Table of density of states near the Fermi level and Fermi velocity: elemental crystals

Below are density of states near the Fermi level and Fermi velocity for 13 elemental crystals. The values come from PBEsol+SOC calculations run in Elk 10.4.9. Structures come from an earlier relaxation with PBEsol.

| crystal | structure | DOS within 0.2 eV of the Fermi level (states/eV per atom) | mean Fermi velocity (×10⁵ m/s) |
|---|---|---|---|
| In | bcc | 0.456 | 15.033 |
| Au | fcc | 0.298 | 12.896 |
| Si | I4_1/amd | 0.353 | 12.824 |
| Sn | I4_1/amd | 0.464 | 12.735 |
| Na | bcc | 0.448 | 10.919 |
| Cu | fcc | 0.305 | 10.821 |
| K | bcc | 0.736 | 8.364 |
| Rb | bcc | 0.890 | 7.305 |
| Pt | fcc | 1.586 | 4.049 |
| Hf | hcp | 0.826 | 3.569 |
| Pd | fcc | 2.057 | 2.923 |
| Ni | fcc | 1.635 | 2.841 |
| Sm | hcp | 7.820 | 0.552 |

- Sorting by density of states near the Fermi level brings out an inverse trend. A higher density of states near the Fermi level generally means a lower Fermi velocity.
- In and Cu go against this. In has the higher density of states near the Fermi level (0.456 states/eV per atom against 0.305 states/eV per atom), yet its Fermi velocity is higher: 15.033 ×10⁵ m/s against 10.821 ×10⁵ m/s.
- 7.820 states/eV per atom for Sm is the highest density of states near the Fermi level listed. The lowest is 0.298 states/eV per atom, for Au.